For 11 crystals of space group P4/mmm that contain platinum, the table gives the density of states near the Fermi level and density as calculated with PBEsol in GPAW.

| crystal | DOS within 0.2 eV of the Fermi level (states/eV per atom) | density (g/cm³) |
|---|---|---|
| Al6CuPt | 0.361 | 5.8 |
| Co2PtSi3 | 0.727 | 9.4 |
| Ni3PtGe4 | 0.528 | 10.3 |
| Co6NiPt | 1.102 | 11.3 |
| Fe5Co3Pt2 | 0.771 | 11.6 |
| Cu3Pt | 0.339 | 13.0 |
| Cu2AgPt | 0.288 | 13.1 |
| PtRu | 1.353 | 17.4 |
| InAgPt6 | 0.880 | 18.5 |
| HgPt | 0.254 | 19.0 |
| Pt3Ir | 1.627 | 21.8 |

The density of states near the Fermi level ranges from 0.254 states/eV per atom for HgPt to 1.627 states/eV per atom for Pt3Ir. Comparing the density with the density of states near the Fermi level does not reveal any clear pattern here.